# Calculated elastic constant C44, volume per atom and elastic constant C33 of crystals that contain iron

We compute the elastic constant C44, volume per atom and elastic constant C33 of 9 crystals that contain iron with MEAM, using LAMMPS, and collect the results in the table below.

```
crystal             C44 (GPa)  volume per atom (Å³)  C33 (GPa)
MnFe5CoNi (P4/mmm)        118                 11.74     221.95
Mn3Fe13 (P4/mmm)          115                 11.82     229.81
Fe2Co3Ni5 (P4/mmm)        105                 11.32     252.46
MnFeCo6 (P4/mmm)          103                 11.24     266.65
MnFeCo3Ni3 (P-4m2)         92                 11.26     269.34
Mn6FeNi7 (P4/mmm)          84                 11.71     202.24
Al3Fe4 (I4/mmm)            67                 12.53     172.15
Fe7Ni2 (P-31m)             42                 11.67     283.09
FeCoNi2 (R3m)              24                 11.31     368.41
```

- Of all entries, Al3Fe4 shows the largest volume per atom, at 12.53 Å³, while MnFeCo6 shows the smallest volume per atom, at 11.24 Å³.
- The elastic constant C33 and the volume per atom run in opposite directions: where the elastic constant C33 is higher, the volume per atom is usually smaller.
- Mn3Fe13 and Mn6FeNi7 illustrate a departure: the elastic constant C33 is 229.81 GPa for Mn3Fe13 and 202.24 GPa for Mn6FeNi7, but the volume per atom of Mn3Fe13 (11.82 Å³) is larger than that of Mn6FeNi7 (11.71 Å³).
- For the 5 entries that contain cobalt, the average volume per atom comes to 11.37 Å³, while the remaining entries average 11.93 Å³.